Calculations with Stillinger-Weber, carried out in LAMMPS, provide the shear modulus and minimum optical phonon frequency of the 12 crystals of space group Cm that contain sulfur listed below. The values of mean atomic mass were taken from the formulas and are not outputs of the calculations.

| crystal | shear modulus (GPa) | mean atomic mass (u) | min. optical phonon at Γ (cm⁻¹) |
|---|---|---|---|
| Hg4Se3S | 20 | 133.92 | 47.09 |
| Hg5Se2S3 | 22 | 125.71 | 50.82 |
| ZnHg3S4 | 22 | 99.42 | 54.56 |
| ZnCdHg4S6 | 26 | 97.71 | 61.03 |
| Cd4TeSe2S | 29 | 95.91 | 67.22 |
| ZnCdHg2S4 | 27 | 88.40 | 62.27 |
| Cd4TeS3 | 34 | 84.18 | 74.38 |
| Cd7HgS8 | 39 | 77.75 | 81.53 |
| Zn3HgTeS3 | 29 | 77.56 | 61.28 |
| Zn3TeSeS | 34 | 72.46 | 91.41 |
| Zn2Cd3HgS6 | 33 | 71.75 | 67.16 |
| ZnCd6S7 | 39 | 68.88 | 82.72 |

The 7 crystals that contain cadmium have a mean shear modulus of 32 GPa, compared with 25 GPa for the remaining crystals. In general, crystals with a higher minimum optical phonon frequency also have a higher shear modulus, although the relation is not strict. This does not hold for Zn3TeSeS and Cd7HgS8. The minimum optical phonon frequency is 91.41 cm⁻¹ for Zn3TeSeS and 81.53 cm⁻¹ for Cd7HgS8, whereas the shear modulus is 34 GPa for Zn3TeSeS and 39 GPa for Cd7HgS8, so that the shear modulus of Zn3TeSeS is lower.